Table of Debye temperature and volume per atom for crystals of space group P4/mmm

The values of Debye temperature and volume per atom shown here for 12 crystals of space group P4/mmm come from MACE-MPA-0 calculations carried out in MACE.

```
crystal     elastic Debye temperature (K)  volume per atom (Å³)
Mg2ZnHgO4                           390.2                11.525
HfTi2NbN4                           586.9                10.573
SrAgO2                              343.9                15.338
FeCo2Ni                             450.7                11.263
Fe2PdRh                             363.7                13.814
HfTiPb2O6                           429.9                13.515
Ba2TiNbO6                           520.7                13.791
HfTaB2                              475.6                13.156
Li6BiSb                             305.5                18.288
Ba3ZrPb2O9                          380.8                16.108
AlCdNi6C2                           427.2                11.064
NbCrCN                              599.4                 9.972
```

In this set, Li6BiSb has the lowest Debye temperature, at 305.5 K, and NbCrCN the highest Debye temperature, at 599.4 K. A larger volume per atom tends to go with a lower Debye temperature, although not in every case. One exception is Ba2TiNbO6 against AlCdNi6C2: Ba2TiNbO6 has the larger volume per atom (13.791 Å³ against 11.064 Å³), yet its Debye temperature is higher, at 520.7 K compared with 427.2 K. Fe2PdRh and Ba2TiNbO6 have almost the same volume per atom (13.814 Å³ and 13.791 Å³), but their Debye temperature differs clearly: 363.7 K against 520.7 K. The mean Debye temperature is 569.0 K for the 3 crystals that contain niobium and 396.4 K for all the others.